## Single layers: ionisation energy, electron affinity and band gap

Below are 10 single layers with their ionisation energy, electron affinity and band gap. All values come from revTPSS calculations run in VASP 6.6.1. All calculations start from structures relaxed with r2SCAN+D3(BJ).

| crystal | ionisation energy (eV) | electron affinity (eV) | band gap (eV) |
|---|---|---|---|
| Mg2H2O3 | 3.9 | 0.834 | 3.028 |
| FeSn2C6N6 | 5.5 | 1.616 | 3.904 |
| AuBr | 5.3 | 3.190 | 2.160 |
| In2TeSe | 5.3 | 3.712 | 1.550 |
| BiI3 | 6.6 | 3.870 | 2.728 |
| WS2 | 5.7 | 3.899 | 1.850 |
| As2Se3 | 5.1 | 4.370 | 0.750 |
| Zr2Se3S | 5.8 | 5.190 | 0.648 |
| ZrSn3Se8 | 6.1 | 5.795 | 0.329 |
| ZrSn3S8 | 6.7 | 5.832 | 0.858 |

The band gap and the electron affinity tend to move in opposite directions: where the band gap is larger, the electron affinity is usually smaller. Compare ZrSn3S8 and Zr2Se3S: the band gap of ZrSn3S8 is larger (0.858 eV against 0.648 eV), while its electron affinity of 5.832 eV is larger than the 5.190 eV of Zr2Se3S. Averaged over the 3 crystals that contain zirconium, the band gap is 0.612 eV. For the rest it is 2.281 eV.